### Table of ionisation energy and minimum direct gap for films with (110) faces

The values of ionisation energy and minimum direct gap in this table are calculated, not measured. They come from PBE+D3 runs in GPAW 26.7.0 for 6 films with (110) faces. LDA was used for the preceding structure relaxation.

```
crystal       crystal structure                    film  ionisation energy (eV)  minimum direct gap (eV)
InAs(110)           zinc blende                  10.7 Å                    4.82                    0.728
B5P3N2(110)                   –   8 Å, N at the surface                    5.01                    0.889
InP(110)            zinc blende                   6.2 Å                    5.11                    1.022
BP(110)                       –   8 Å, P at the surface                    5.64                    1.082
B5As2P3(110)                  –  8 Å, As at the surface                    5.18                    1.335
LiSi2N3(110)             Cmc2_1                  13.7 Å                    5.51                    3.880
```

A higher ionisation energy usually goes with a larger minimum direct gap here. This is a tendency, not a strict rule. Compare BP(110) with B5As2P3(110). The ionisation energy of BP(110) is higher, at 5.64 eV versus 5.18 eV. Its minimum direct gap, at 1.082 eV versus 1.335 eV, is smaller all the same. Of all entries, LiSi2N3(110) shows the largest minimum direct gap (3.880 eV). The smallest minimum direct gap belongs to InAs(110) (0.728 eV).